All 9 crystals that contain arsenic in the table were run through UPET 0.3.1 with PET-OMAD-S to obtain their heat capacity at 300 K and formation energy.

```
crystal	structure	isobaric heat capacity at 300 K (J/(K·mol of atoms))	formation energy (eV/atom)
Al2AsP	P3m1	21.5	-0.490
In4SbAs3	P-43m	24.0	-0.152
Al3SbAs2	I-4m2	22.4	-0.304
LiCdAs	half-Heusler	24.0	-0.469
BaMg2BiAs	C2/m	24.3	-0.768
Ga2AsN	P-4m2	21.7	-0.166
LiBeAs	P4/nmm	21.5	-0.499
AlGa2SbAs2	I-4m2	23.2	-0.265
BaRu2As2	I4/mmm	23.7	-0.657
```

Across these crystals, formation energy and heat capacity at 300 K do not follow each other in any evident way.